Calculated longitudinal speed of sound and Young's modulus of 15 crystals that contain lead (PBEsol, the unnamed code).

```
crystal              longitudinal speed of sound (km/s)  Young's modulus (GPa)
PbSbS2Br (C2/m)                                    3.06                     41
HgPbSeS (P4/mmm)                                   3.23                     62
SnPbTe2 (Pmm2)                                     3.28                     69
Pb7Te2S5 (C2/m)                                    3.41                     75
La5Pb3Br (P6_3/mcm)                                3.40                     78
Sn3PbSeS3 (P4/mmm)                                 4.08                     81
Sn3PbSeS3 (Imma)                                   4.06                     81
SnPb3S4 (Pm-3m)                                    3.80                     82
LiPbBO4 (I-4)                                      4.54                     88
FeCo2Pb (Heusler)                                  4.22                     96
PtPb (NiAs type)                                   3.25                     96
PbO (rock salt)                                    3.75                    102
La2TiPbO6 (R-3)                                    4.73                    111
CoSnPb (Ima2)                                      3.83                    123
In3Ru2Pb (Fmmm)                                    4.30                    140
```

Young's modulus and longitudinal speed of sound tend to rise together. CoSnPb is an exception: its Young's modulus is higher than that of LiPbBO4 (123 GPa against 88 GPa), yet its longitudinal speed of sound is lower (3.83 km/s against 4.54 km/s). The mean Young's modulus is 70 GPa among the 6 crystals that contain sulfur and 100 GPa among the others.